Sheets that contain tellurium: layer spacing, mean nearest-neighbour distance and energy above the bulk

optB86b-vdW calculations in VASP gave the layer spacing, mean nearest-neighbour distance and energy above the bulk listed here for 6 sheets that contain tellurium.

```
crystal        form  layer spacing (Å)  mean nearest-neighbour distance (Å)  energy above the bulk (J/m²)
WTe2       3 layers              7.064                               2.7346                          0.42
InBiTeSe2  2 layers              9.671                               2.8922                          0.36
Sc2Te2Se   2 layers              9.857                               2.8279                          0.40
WTeS       2 layers              6.608                               2.5330                          0.57
HfTeSe     2 layers              6.488                               2.7414                          0.38
GeBi2Te4   2 layers             13.872                               3.0437                          0.38
```

The largest layer spacing belongs to GeBi2Te4 at 13.872 Å, the smallest layer spacing to HfTeSe at 6.488 Å. On the whole, the mean nearest-neighbour distance is larger where the layer spacing is larger. WTe2 and HfTeSe are an exception. With 7.064 Å against 6.488 Å, WTe2 has the larger layer spacing, yet its mean nearest-neighbour distance of 2.7346 Å is smaller than the 2.7414 Å of HfTeSe.